### Results for crystals of space group C2/m: effective hole mass and mean nearest-neighbour distance

For 10 crystals of space group C2/m, we calculated effective hole mass and mean nearest-neighbour distance with r2SCAN as implemented in the unnamed code, and the results are collected below. Calculations of this kind don't tell us whether all of these crystals can be made. Some of them exist only on paper.

```
crystal,hole mass (mₑ),mean nearest-neighbour distance (Å)
Mg2V2O7,2.25,1.773
Cd2Sb2O7,2.13,1.952
HfTi3O8,2.48,1.963
Al2GaIn3N6,0.58,2.142
LuYSc8Ga2N12,0.36,2.222
Y2Si2S7,0.97,2.223
Y2Si2Se7,0.59,2.365
Na7Ag2P3,1.14,2.586
SrCaCd4P4,0.21,2.708
BeSn2Pb3Te6,0.23,2.932
```

There is a clear tendency in the table for a larger effective hole mass to come with a smaller mean nearest-neighbour distance. The tendency does not hold for Na7Ag2P3 and Al2GaIn3N6. The effective hole mass is 1.14 mₑ for Na7Ag2P3 and 0.58 mₑ for Al2GaIn3N6, while the mean nearest-neighbour distance is 2.586 Å and 2.142 Å respectively, so the mean nearest-neighbour distance of Na7Ag2P3 is larger.

A further counterexample: Y2Si2Se7 has a larger effective hole mass than LuYSc8Ga2N12, 0.59 mₑ compared with 0.36 mₑ, and still its mean nearest-neighbour distance (2.365 Å) is larger than that of LuYSc8Ga2N12 (2.222 Å). The largest mean nearest-neighbour distance in the table belongs to BeSn2Pb3Te6 (2.932 Å), the smallest to Mg2V2O7 (1.773 Å).